Table of ionisation energy, electron affinity, band gap and surface energy for films with (100) faces

The table lists 9 films with (100) faces together with their ionisation energy, electron affinity, band gap and surface energy, as calculated with PBEsol in GPAW.

| crystal | crystal structure | film | ionisation energy (eV) | electron affinity (eV) | band gap (eV) | surface energy (J/m²) |
|---|---|---|---|---|---|---|
| GaInTe5(100) | I-4 | 15.9 Å | 5.385 | 4.48 | 0.9 | 0.242 |
| SnPb3Te2Se2(100) | C2/m | 21.6 Å | 3.927 | 3.75 | 0.2 | 0.389 |
| K2HgO2(100) | I4/mmm | 7.8 Å | 2.847 | 1.45 | 1.4 | 0.395 |
| Li3PS4(100) | I-42m | 11.1 Å | 5.708 | 3.47 | 2.2 | 0.491 |
| In3As2P(100) | I-4m2 | 6.4 Å | 4.980 | 4.62 | 0.4 | 0.636 |
| NaMgAs(100) | P4/nmm | 10.9 Å | 4.266 | 3.52 | 0.7 | 0.683 |
| Ga3As2P(100) | I-4m2 | 5.9 Å | 5.059 | 4.89 | 0.2 | 0.821 |
| Si3GeC2(100) | Imm2 | 8.0 Å | 5.195 | 5.00 | 0.2 | 1.608 |
| Al2B3N5(100) | C2 | 9.4 Å | 5.650 | 2.18 | 3.5 | 2.409 |

Compare Li3PS4(100) and NaMgAs(100). Their electron affinity values, 3.47 eV and 3.52 eV, are nearly equal, whereas their band gap values, 2.2 eV and 0.7 eV, are clearly apart. As a rough rule here, the larger the electron affinity, the smaller the band gap. In3As2P(100) and SnPb3Te2Se2(100) go against this. The electron affinity of In3As2P(100) is larger (4.62 eV versus 3.75 eV), but its band gap, 0.4 eV, is larger than the 0.2 eV of SnPb3Te2Se2(100). For the 3 crystals that contain arsenic, the band gap comes to 0.4 eV on average, against 1.4 eV for the remaining ones.